The electron affinity, ionisation energy and minimum direct gap shown here for 9 films that contain gallium come from LDA calculations run in CP2K 2026.2. These calculations start from structures that were relaxed with PBE beforehand.

```
crystal,crystal structure,film,electron affinity (eV),ionisation energy (eV),minimum direct gap (eV)
Sc3GaN4(100),I4/mmm,9.0 Å,3.40,4.266,0.865
ScGaN2(010),Pmmn,9.0 Å,3.12,4.608,1.780
AlGa2Sb2As(010),–,"9 Å, As at the surface",4.06,4.785,0.738
Al2GaIn2Sb5(100),Imm2,9.1 Å,4.06,4.878,0.857
Ga3As2P(010),Imm2,6.0 Å,4.86,5.260,0.852
Al2Ga3As5(100),Imm2,4.1 Å,3.76,5.468,1.706
AlGaPN(11-20),P3m1,5.2 Å,4.35,5.540,1.524
AlGa2P3(11-20),P3m1,7.8 Å,4.40,5.643,1.509
Al4GaAsP4(010),Cm,7.9 Å,4.43,5.708,1.460
```

Ga3As2P(010) comes out on top for electron affinity with 4.86 eV, while ScGaN2(010) sits at the bottom with 3.12 eV. On the whole, a larger electron affinity goes along with a higher ionisation energy in this table. Ga3As2P(010) and AlGaPN(11-20) go against the trend. With 4.86 eV against 4.35 eV, Ga3As2P(010) has the larger electron affinity, yet its ionisation energy of 5.260 eV is lower than the 5.540 eV of AlGaPN(11-20).